The following table contains calculated band gap, formation energy and mean nearest-neighbour distance for 10 crystals that contain oxygen. The calculations were done with rev-vdW-DF2 in VASP 6.6.1.

\begin{tabular}{lrrrr}
\hline
crystal & structure & band gap (eV) & formation energy (eV/atom) & mean nearest-neighbour distance (Å) \\
\hline
P3H5O10 & P-1 & 5.4 & -1.691 & 1.253 \\
GeSnO4 & P-3m1 & 1.8 & -1.562 & 2.035 \\
GeSnO2 & Pmm2 & 0.6 & -1.330 & 2.130 \\
NiPt3O8 & P-3m1 & 0.6 & -0.653 & 1.972 \\
VBO4 & Cmmm & 0.2 & -1.925 & 1.733 \\
Cd2Sb2O5 & P-3m1 & 0.0 & -1.084 & 2.306 \\
Zn3Sn5O8 & P4mm & 0.0 & -1.330 & 2.148 \\
Re3WO12 & Pmm2 & 0.0 & -1.702 & 1.821 \\
CdCuSn2O4 & P4mm & 0.0 & -0.998 & 2.139 \\
Co2SeI2O & Pmm2 & 0.0 & -0.442 & 2.391 \\
\hline
\end{tabular}

In this set, the formation energy is highest for Co2SeI2O and lowest for VBO4. As a rule, though with some exceptions, I find a higher formation energy for crystals whose mean nearest-neighbour distance is larger. For Zn3Sn5O8 and NiPt3O8, the trend is reversed: Zn3Sn5O8 has the larger mean nearest-neighbour distance of the two (2.148 Å and 1.972 Å), but the formation energy of Zn3Sn5O8 (−1.330 eV/atom) is lower than that of NiPt3O8 (−0.653 eV/atom).